The density, shear modulus and mean nearest-neighbour distance of 13 crystals of three elements were determined by EAM calculations in LAMMPS and are presented below. The mean atomic mass is not a computed quantity but follows directly from the chemical formula.

```
crystal            density (g/cm³)  mean atomic mass (u)  shear modulus (GPa)  mean nearest-neighbour distance (Å)
CuAgPt2 (P4/mmm)             16.46                 140.4                66.40                               2.6905
Co2CuPt (P2/m)               13.17                  94.1                53.64                               2.5543
Ni9PdPt2 (P4/mmm)            12.20                  85.4                68.47                               2.5305
Ni2AgAu (Pmm2)               12.17                 105.6                36.70                               2.6796
Fe9CoPt2 (C2/m)              11.44                  79.3                87.55                               2.4463
Fe2Ni5Pt (P4/mmm)            11.02                  75.0                63.68                               2.4995
FeCo6Pt (Fm-3m)              11.01                  75.6                51.66                               2.5257
Fe4Ni3Pt (Cmmm)              10.77                  74.3                48.08                               2.4973
FeCoPd (Imm2)                 9.67                  73.7                50.32                               2.5749
CoCuAg2 (P-6m2)               9.63                  84.6                38.83                               2.7190
Fe3Co3Ni2 (P2/m)              8.51                  57.7                51.26                               2.5101
TiCu2Ag (Heusler)             7.87                  70.7                24.65                               2.6856
Al3NiAg (R3m)                 5.23                  49.5                33.79                               2.7375
```

Of all entries, Fe9CoPt2 shows the highest shear modulus, 87.55 GPa, whereas the shear modulus of TiCu2Ag, 24.65 GPa, is the lowest. Crystals with a higher shear modulus tend to have a higher density. One departure from the trend concerns Fe3Co3Ni2 and Ni2AgAu: the shear modulus of Fe3Co3Ni2 is higher (51.26 GPa versus 36.70 GPa), yet its density (8.51 g/cm³) is lower than that of Ni2AgAu (12.17 g/cm³). Another deviation is found for Fe9CoPt2 relative to Co2CuPt. Despite a higher shear modulus (87.55 GPa versus 53.64 GPa), Fe9CoPt2 has a density of 11.44 g/cm³, which is lower than the 13.17 g/cm³ obtained for Co2CuPt. The 7 crystals that contain platinum have a mean shear modulus of 62.78 GPa, compared with 39.26 GPa for the remaining entries.